# Calculated lattice parameter a and maximum zone-centre phonon frequency without LO shift of crystals of space group P-4m2 that contain platinum

The table below lists the lattice parameter a and maximum zone-centre phonon frequency without LO shift of 10 crystals of space group P-4m2 that contain platinum, all calculated with SevenNet-l3i5 in SevenNet.

\begin{tabular}{lrr}
\hline
crystal & a (Å) & max. phonon at Γ, no LO shift (cm⁻¹) \\
\hline
Fe3Pd3Pt2 & 3.781 & 212.71 \\
Fe3Ni3Pt2 & 3.649 & 216.95 \\
MnCoPd3Pt3 & 3.927 & 222.19 \\
Fe3Co3Pt2 & 3.675 & 229.24 \\
MnCoNi3Pt3 & 3.746 & 254.29 \\
NiPt2IrGe2 & 3.744 & 264.06 \\
CoNi3PdPt3 & 3.792 & 265.52 \\
MnFeNi3Pt3 & 3.739 & 269.01 \\
FeCoNi3Pt3 & 3.729 & 275.07 \\
Fe2Co3Pt3 & 3.725 & 280.43 \\
\hline
\end{tabular}

Of all the crystals listed, MnCoPd3Pt3 has the largest lattice parameter a (3.927 Å) and Fe3Ni3Pt2 the smallest (3.649 Å). The maximum zone-centre phonon frequency without LO shift does not follow the lattice parameter a in any obvious way here.

Although Fe3Pd3Pt2 and CoNi3PdPt3 share practically the same lattice parameter a (3.781 Å, 3.792 Å), their maximum zone-centre phonon frequencies without LO shift of 212.71 cm⁻¹ and 265.52 cm⁻¹ are clearly apart. Averaged over the 3 crystals that contain palladium, the lattice parameter a comes to 3.833 Å, compared with 3.715 Å for the rest.